Calculated values: lattice parameter a and band gap of crystals of space group P2 that contain oxygen

For 13 crystals of space group P2 that contain oxygen I calculated lattice parameter a and band gap with r2SCAN. The runs were done in the unnamed code, and the results are in the table.

| crystal | a (Å) | band gap (eV) |
|---|---|---|
| Na5In3O4 | 4.2214 | 0.00 |
| MgTa2SiO8 | 4.5137 | 3.89 |
| In3Cu5O4 | 4.5217 | 0.00 |
| GaCuW2O8 | 4.6095 | 0.69 |
| MgTiTa2O8 | 4.6529 | 3.21 |
| In3Ag5O4 | 4.6906 | 0.00 |
| MgMnW2O8 | 4.7321 | 1.62 |
| MgHfTa2O8 | 4.7785 | 4.51 |
| MgZrTa2O8 | 4.8017 | 4.40 |
| TaNbIn2O8 | 4.8500 | 3.93 |
| YScTaNbO8 | 4.9816 | 4.21 |
| TaNbBi2O8 | 5.2685 | 2.70 |
| HfSiO4 | 5.8496 | 5.28 |

For MgTiTa2O8 3.21 eV, MgZrTa2O8 4.40 eV, MgHfTa2O8 4.51 eV, where one element moves down its group, each step gives a larger value of band gap. Lattice parameter a tends to follow band gap: the entries with a larger band gap mostly show a larger lattice parameter a. MgTa2SiO8 goes against this: its band gap is larger than that of In3Ag5O4 (3.89 eV against 0.00 eV), yet its lattice parameter a is smaller (4.5137 Å against 4.6906 Å). The 7 crystals that contain tantalum have a mean band gap of 3.84 eV, the rest a mean of 1.27 eV.